**Minimum direct gaps of crystals of three elements**

For 12 crystals of three elements, the minimum direct gaps below were computed with r2SCAN using Quantum ESPRESSO 7.5. Before these calculations, the structures were relaxed using PBEsol. The mean atomic mass follows directly from the formula.

```
crystal	structure	minimum direct gap (eV)	mean atomic mass (u)
BaICl	half-Heusler	5.1	99.9
Cs2PdBr4	P4/mmm	1.7	98.8
TiPtSi	half-Heusler	2.1	90.3
Cs2HgF4	I4/mmm	3.9	77.5
La5YO9	Cm	4.4	61.8
HfTiO4	P4/nbm	3.6	48.4
LaScO3	I4/mcm	3.7	46.4
AgNO3	R-3c	1.9	34.0
YAlO3	Imma	5.0	32.8
Ca2OsH6	Fm-3m	3.1	30.7
AlBN2	Cm	4.1	16.5
B4PN3	Pmm2	0.6	14.5
```

The minimum direct gap ranges from 0.6 eV for B4PN3 to 5.1 eV for BaICl. Sorting by mean atomic mass gives no clear order in minimum direct gap. For the 3 crystals that contain nitrogen, the minimum direct gap averages 2.2 eV. For the others it averages 3.6 eV.